Using GPAW 26.7.0 with SCAN, we calculated the volume per atom, Fermi velocity and density of 9 crystals that contain silver. The table summarises these values. Unlike the other columns, the mean atomic mass needs no calculation of the crystal. The formula fixes it.

\begin{tabular}{lrrrr}
\hline
crystal & mean atomic mass (u) & volume per atom (Å³) & mean Fermi velocity (×10⁵ m/s) & density (g/cm³) \\
\hline
In2Ag (C2/m) & 113 & 21.8 & 11.63 & 8.584 \\
AgTe2Se (I4/mmm) & 111 & 25.3 & 8.20 & 7.255 \\
CdAg (CsCl type) & 110 & 18.4 & 15.14 & 9.952 \\
InAg3 (Cu3Au type) & 110 & 18.1 & 12.71 & 10.050 \\
CdAg2Ge (Heusler) & 100 & 18.3 & 9.34 & 9.077 \\
Cu2AgSb (F-43m) & 89 & 16.4 & 6.28 & 9.036 \\
LiAg2 (P-3m1) & 74 & 16.3 & 11.61 & 7.564 \\
AlAg (CsCl type) & 67 & 16.0 & 8.63 & 7.002 \\
Ti2CuAg (P4mm) & 67 & 15.3 & 3.83 & 7.226 \\
\hline
\end{tabular}

The highest Fermi velocity in the table belongs to CdAg (15.14 ×10⁵ m/s). The lowest Fermi velocity belongs to Ti2CuAg (3.83 ×10⁵ m/s). There is a general tendency for the Fermi velocity to be higher in crystals whose density is higher.

Compare CdAg2Ge with In2Ag. Although the density of CdAg2Ge (9.077 g/cm³) is higher than that of In2Ag (8.584 g/cm³), the Fermi velocity of CdAg2Ge (9.34 ×10⁵ m/s) is lower than that of In2Ag (11.63 ×10⁵ m/s). A similar case involves Cu2AgSb and LiAg2. Comparing the two, Cu2AgSb has the higher density at 9.036 g/cm³, whereas LiAg2 has 7.564 g/cm³. Even so, the Fermi velocity of Cu2AgSb is lower than that of LiAg2, 6.28 ×10⁵ m/s against 11.61 ×10⁵ m/s.